Here you find 8 crystals of two elements, each with its elastic constant C44, Poisson's ratio, Debye temperature and entropy at 298 K. These numbers come from PET-OMAD-S calculations run in UPET.

```
crystal,C44 (GPa),Poisson's ratio,elastic Debye temperature (K),entropy at 298 K (J/(K·mol of atoms))
MoAs (I4_1md),66,0.3377,368.8,29.22
SrCl2 (fluorite),10,0.3249,235.6,38.40
LuPd3 (Cu3Au type),103,0.2957,314.4,41.04
Ta3Sb (Pm-3n),74,0.2923,308.1,37.15
TiBe (CsCl type),115,0.2574,628.4,18.29
YP (rock salt),40,0.2448,419.9,28.21
LiF (rock salt),67,0.2303,753.8,18.08
LiAl (Fd-3m),51,0.2207,558.2,23.14
```

The Debye temperature is highest for LiF (753.8 K) and lowest for SrCl2 (235.6 K). Crystals with a higher entropy at 298 K mostly have a lower Debye temperature. LuPd3 and SrCl2 go against this tendency. With an entropy at 298 K of 41.04 J/(K·mol of atoms), LuPd3 is above SrCl2 (38.40 J/(K·mol of atoms)), while the Debye temperature of LuPd3, 314.4 K, is higher than that of SrCl2, 235.6 K.